## Crystals that contain aluminium: computed estimated Vickers hardness and basal-plane phonon-limited electron mobility at 300 K

For 13 crystals that contain aluminium, the estimated Vickers hardness and basal-plane phonon-limited electron mobility at 300 K were calculated with PBEsol using Quantum ESPRESSO 7.5, and the results are collected in the following table. For the mobility, the bands were fitted to HSE06 in VASP, and the electron–phonon couplings come from a GGA in Quantum ESPRESSO.

```
crystal   structure  estimated Vickers hardness (GPa)  basal-plane phonon-limited electron mobility at 300 K (cm²/(V s))
Al2GaBN4      I-42m                                22                                                              746.2
AlGa2BN4      P-42m                                21                                                              859.2
Al2InBN4      P-42m                                18                                                              860.9
Al2InN3       I-4m2                                13                                                              675.4
Al2InN3        P3m1                                13                                                              718.3
AlGaInN3       P3m1                                12                                                             1109.7
AlBAs2         P3m1                                 9                                                              415.1
GaAlP2          R3m                                 7                                                              282.3
Al2AsP        P-4m2                                 6                                                              534.2
GaAlAs2       P-4m2                                 6                                                             1318.8
AlInP2         P3m1                                 6                                                              158.6
Al2SbAs       P-4m2                                 5                                                             1472.9
AlSb       wurtzite                                 4                                                              505.9
```

Among these crystals, the highest basal-plane phonon-limited electron mobility at 300 K belongs to Al2SbAs (1472.9 cm²/(V s)) and the lowest basal-plane phonon-limited electron mobility at 300 K to AlInP2 (158.6 cm²/(V s)). Within this set, the estimated Vickers hardness and the basal-plane phonon-limited electron mobility at 300 K do not follow each other in any clear way. Averaged over the 3 crystals that contain phosphorus, the basal-plane phonon-limited electron mobility at 300 K is 325.0 cm²/(V s). For the remaining crystals the mean is 868.2 cm²/(V s).